The table that follows reports the density of states near the Fermi level and mean nearest-neighbour distance of 11 crystals of space group Cmmm that contain germanium, each calculated with PBE in CP2K.

```
crystal,DOS within 0.2 eV of the Fermi level (states/eV per atom),mean nearest-neighbour distance (Å)
MoSiGe,0.161,2.651
WMoSi2Ge2,0.167,2.645
TiGeSe4,0.477,2.556
TiNbGe2,0.553,2.632
HfTaCo4Ge4,0.598,2.421
ZrHfCo4Ge4,0.656,2.441
HfTiCo4Ge4,0.672,2.428
V2GeO,0.759,2.140
RuGeSe4,0.905,2.517
Cr3Ge,0.911,2.442
GeSnTe4,0.929,2.879
```

The data give no clear sign that the mean nearest-neighbour distance depends on the density of states near the Fermi level in this set. The values of the density of states near the Fermi level span from 0.161 states/eV per atom, found for MoSiGe, to 0.929 states/eV per atom, found for GeSnTe4.